## Table of band gaps for crystals with the half-Heusler structure

For 7 crystals with the half-Heusler structure, the band gaps were calculated with PBEsol using FLEUR, and the results are given below. Geometries were taken from a prior relaxation with PBE. The column of mean atomic mass is derived from the formula alone and involves no calculation.

<table>
<tr><th>crystal</th><th>band gap (eV)</th><th>mean atomic mass (u)</th></tr>
<tr><td>CuClF</td><td>0.0</td><td>39</td></tr>
<tr><td>CeCuBi</td><td>0.0</td><td>138</td></tr>
<tr><td>KCuO</td><td>0.0</td><td>40</td></tr>
<tr><td>VRuSb</td><td>0.2</td><td>91</td></tr>
<tr><td>NbRuSb</td><td>0.3</td><td>105</td></tr>
<tr><td>TiPtSi</td><td>0.9</td><td>90</td></tr>
<tr><td>TaRuSb</td><td>0.6</td><td>135</td></tr>
</table>

Replacing one element with the next heavier one of its group raises the band gap each time: VRuSb 0.2 eV, NbRuSb 0.3 eV, TaRuSb 0.6 eV. Within this table, the band gap does not follow the mean atomic mass in any clear way.

Averaged over the 3 crystals that contain copper, the band gap is 0.0 eV. For the rest it is 0.5 eV. VRuSb and TiPtSi have nearly the same mean atomic mass, 91 u and 90 u, but clearly different band gaps, 0.2 eV and 0.9 eV.